# Density and lattice parameter a of selected crystals of space group P3m1 that contain selenium

Using UPET 0.3.1 at the PET-OMAD-S+D3(BJ) level, the density and lattice parameter a were obtained for 9 crystals of space group P3m1 that contain selenium. They are listed below. The mean atomic mass is not a calculated result. It follows from the formula.

| crystal | density (g/cm³) | mean atomic mass (u) | a (Å) |
|---|---|---|---|
| Al4Te2SeS | 3.89 | 59 | 3.817 |
| Zn2SeS | 4.98 | 60 | 3.837 |
| Cd4SeS3 | 5.23 | 78 | 4.123 |
| MgCd5Se6 | 5.45 | 88 | 4.242 |
| Zn3Te2Se | 5.83 | 88 | 4.134 |
| Cd4Hg2SeS5 | 6.10 | 91 | 4.120 |
| Cd3Te2Se | 5.99 | 112 | 4.435 |
| Bi2SbSe3 | 8.04 | 129 | 4.094 |
| Hg3Te2Se | 8.23 | 156 | 4.457 |

Where the density is higher, the mean atomic mass is mostly higher too. Compare Cd4Hg2SeS5 with Cd3Te2Se: the density is 6.10 g/cm³ and 5.99 g/cm³ respectively, so Cd4Hg2SeS5 has the higher density, yet its mean atomic mass is lower (91 u against 112 u). The density follows from the mean atomic mass over the volume per atom. Taking the mass in u and the volume in Å³, the result times 1.6605 is the density in g/cm³. The mean density is 5.05 g/cm³ over the 4 crystals that contain sulfur and 6.71 g/cm³ over the remainder.